## Crystals that contain ruthenium and their calculated net spin moment per atom, density of states near the Fermi level and degree of spin polarisation near the Fermi level

This table reports calculated net spin moment per atom, density of states near the Fermi level and degree of spin polarisation near the Fermi level for 6 crystals that contain ruthenium. The calculations used vdW-DF in SIESTA 5.4.2. Structural relaxation preceded the calculations and was carried out with PBEsol. The mean atomic mass is not a result of the calculations but follows directly from the chemical formula.

```
crystal              net moment per atom (μB)  DOS within 0.2 eV of the Fermi level (states/eV per atom)  degree of spin polarisation (%)  mean atomic mass (u)
AlCoCuRu (P4mm)                         0.340                                                        1.2                               35                    63
CoRu (Pm)                               0.412                                                        1.4                                9                    80
CoRu (R-3m)                             0.441                                                        1.4                                6                    80
CoNi2PtRu4 (P4/mmm)                     0.277                                                        1.4                                9                    97
CoNiRu (P2_1/m)                         0.456                                                        1.5                               16                    73
CoRu (CsCl type)                        0.784                                                        1.7                               51                    80
```

The net spin moment per atom of CoRu (CsCl type), 0.784 μB, is the largest net spin moment per atom in the set. At the other end lies CoNi2PtRu4, with 0.277 μB. A higher density of states near the Fermi level generally goes with a larger net spin moment per atom in this set. CoNi2PtRu4 and AlCoCuRu run counter to this trend. The density of states near the Fermi level is 1.4 states/eV per atom for CoNi2PtRu4 and 1.2 states/eV per atom for AlCoCuRu, whereas the net spin moment per atom is 0.277 μB and 0.340 μB, so that the net spin moment per atom of CoNi2PtRu4 is smaller despite its higher density of states near the Fermi level.